Mean nearest-neighbour distance, minimum optical phonon frequency, density and maximum zone-centre phonon frequency without LO shift for a set of crystals that contain tin

The table below lists the mean nearest-neighbour distance, minimum optical phonon frequency, density and maximum zone-centre phonon frequency without LO shift of 8 crystals that contain tin. All values were calculated with LDA in VASP.

```
crystal                mean nearest-neighbour distance (Å)  min. optical phonon at Γ (cm⁻¹)  density (g/cm³)  max. phonon at Γ, no LO shift (cm⁻¹)
SiSn (R-3m)                                           2.46                            50.93            4.633                                450.42
SnO2 (fluorite)                                       2.19                           324.12            7.782                                530.05
Nb3V3Sn2 (R32)                                        2.60                            97.03            8.591                                240.55
MnCoAgSn (F-43m)                                      2.66                           111.38            9.749                                198.39
Ni2CuSn (Heusler)                                     2.53                           164.79            9.980                                233.18
CoNiSn2 (P4/mmm)                                      2.67                            69.80            9.986                                193.64
TiPtSn (half-Heusler)                                 2.65                           187.59           10.480                                222.40
Ni2PdSn (Heusler)                                     2.58                           162.01           10.757                                228.77
```

- By and large, the maximum zone-centre phonon frequency without LO shift and the density move in opposite directions here: where the maximum zone-centre phonon frequency without LO shift is higher, the density is usually lower.
- Ni2PdSn runs against this trend. Its maximum zone-centre phonon frequency without LO shift is higher than that of MnCoAgSn (228.77 cm⁻¹ against 198.39 cm⁻¹), yet its density is higher (10.757 g/cm³ against 9.749 g/cm³).
- Averaged over the 3 crystals that contain nickel, the density is 10.241 g/cm³, compared with 8.247 g/cm³ for the rest.